The table lists the effective hole mass, effective electron mass and minimum direct gap of 8 crystals of two elements, calculated with SCAN in VASP 6.6.1. Before these calculations, the structures had been relaxed with another method, PBEsol. Unlike the other columns, the mean atomic mass is not calculated but taken from the formula.

| crystal | structure | hole mass (mₑ) | mean atomic mass (u) | electron mass (mₑ) | minimum direct gap (eV) |
|---|---|---|---|---|---|
| HfO2 | Pca2_1 | 1.926 | 70 | 1.97 | 5.092 |
| ZrO2 | fluorite | 0.706 | 41 | 0.83 | 4.323 |
| TiO2 | fluorite | 0.568 | 27 | 0.81 | 2.294 |
| HfO2 | fluorite | 0.704 | 70 | 0.81 | 4.264 |
| BaI2 | Pnma | 0.882 | 130 | 0.55 | 3.678 |
| Si3N4 | P6_3/m | 1.017 | 20 | 0.49 | 5.166 |
| BiS2 | C2/m | 0.312 | 91 | 0.36 | 1.471 |
| SiSn | R3m | 0.125 | 73 | 0.14 | 0.668 |

On the whole, the minimum direct gap is larger where the effective hole mass is larger. The tendency does not hold for HfO2 (Pca2_1) and Si3N4: HfO2 (Pca2_1) has the larger effective hole mass, 1.926 mₑ against 1.017 mₑ, but a smaller minimum direct gap, 5.092 eV against 5.166 eV.